### Mean nearest-neighbour distance and lattice parameter c computed for a set of crystals of space group R-3c that contain fluorine

Using SevenNet-l3i5 in SevenNet, we computed the mean nearest-neighbour distance and lattice parameter c of 10 crystals of space group R-3c that contain fluorine. The table summarizes these results. Unlike the other columns, the mean atomic mass comes from the formula.

```
crystal  mean nearest-neighbour distance (Å)  mean atomic mass (u)  c (Å)
ZnHgF3                                2.1853                  64.6  14.10
InF3                                  2.1051                  43.0  14.65
Cu2F3                                 2.0646                  36.8  14.06
GaF3                                  1.9199                  31.7  13.28
NiF3                                  1.9227                  28.9  13.27
FeF3                                  1.9570                  28.2  13.53
CrF3                                  1.9492                  27.2  13.48
VF3                                   1.9767                  27.0  13.70
AlF3                                  1.8212                  21.0  12.61
Li2F3                                 1.9493                  14.2  14.52
```

InF3 has the largest lattice parameter c in the table, at 14.65 Å. AlF3 has the smallest, at 12.61 Å. In most cases, the crystals with a larger lattice parameter c also have a larger mean nearest-neighbour distance. Compare Li2F3 with Cu2F3. The lattice parameter c is larger for Li2F3 (14.52 Å against 14.06 Å). The mean nearest-neighbour distance is smaller for Li2F3 (1.9493 Å against 2.0646 Å). The lattice parameter c increases monotonically in AlF3 12.61 Å, GaF3 13.28 Å, InF3 14.65 Å, where one element goes down its group.